**Computed transverse speed of sound, elastic constant C13, shear modulus and elastic constant C33 across crystals that contain boron**

Calculations with PET-OMAD-S in UPET give the transverse speed of sound, elastic constant C13, shear modulus and elastic constant C33 shown here. The set holds 10 crystals that contain boron.

| crystal | structure | transverse speed of sound (km/s) | C13 (GPa) | shear modulus (GPa) | C33 (GPa) |
|---|---|---|---|---|---|
| GaB12C2 | R-3m | 7.560 | 17 | 181.5 | 524.70 |
| MgSc3B8 | P6/mmm | 6.947 | 44 | 168.7 | 330.73 |
| B3P2N | P3m1 | 6.830 | 63 | 144.4 | 575.97 |
| Mo2BAs | P-6m2 | 4.005 | 159 | 139.2 | 494.53 |
| LaYRu6B4 | P6/mmm | 3.033 | 141 | 85.3 | 352.19 |
| CaGeBH | P3m1 | 4.364 | 24 | 76.5 | 138.40 |
| InB2P3 | I-4m2 | 3.861 | 86 | 61.9 | 213.11 |
| Al5B2P7 | R3m | 4.439 | 55 | 48.9 | 210.13 |
| AlBSbP | P3m1 | 3.441 | 31 | 48.8 | 220.43 |
| InBSbP | R3m | 2.812 | 38 | 42.6 | 171.03 |

There is a tendency here. Crystals with a higher shear modulus mostly show a higher transverse speed of sound too. LaYRu6B4 goes against this. Its shear modulus is higher than that of Al5B2P7, 85.3 GPa against 48.9 GPa. Yet its transverse speed of sound is lower: 3.033 km/s against 4.439 km/s.

Group the crystals by whether they contain phosphorus. There are 5 that do, with a mean shear modulus of 69.3 GPa. The others have a mean of 130.2 GPa. Shear modulus spans from 42.6 GPa for InBSbP to 181.5 GPa for GaB12C2. So GaB12C2 has the highest shear modulus and InBSbP the lowest shear modulus.